Band gap, formation energy and volume per atom of crystals of space group R-3

Here are calculated band gap, formation energy and volume per atom for 7 crystals of space group R-3. The calculations were done with PBEsol in GPAW.

```
crystal    band gap (eV)  formation energy (eV/atom)  volume per atom (Å³)
CaAl2SnO6          4.069                       -2.66                12.424
CaMnC2O6           2.075                       -1.88                11.111
TlAgGe2O6          0.437                       -1.10                14.065
La3Ni2             0.000                       -0.23                24.131
TiTa6              0.000                        0.03                17.524
TiFeO3             0.000                       -2.25                10.174
Mn3TeO6            0.000                       -1.22                12.067
```

The highest formation energy in the table belongs to TiTa6 (0.03 eV/atom), the lowest to CaAl2SnO6 (-2.66 eV/atom). On the whole, formation energy rises with volume per atom in this table, with some exceptions. One case against the trend: for CaAl2SnO6 the volume per atom is 12.424 Å³ and the formation energy is -2.66 eV/atom, for CaMnC2O6 the volume per atom is 11.111 Å³ and the formation energy is -1.88 eV/atom. The larger volume per atom here comes with the lower formation energy.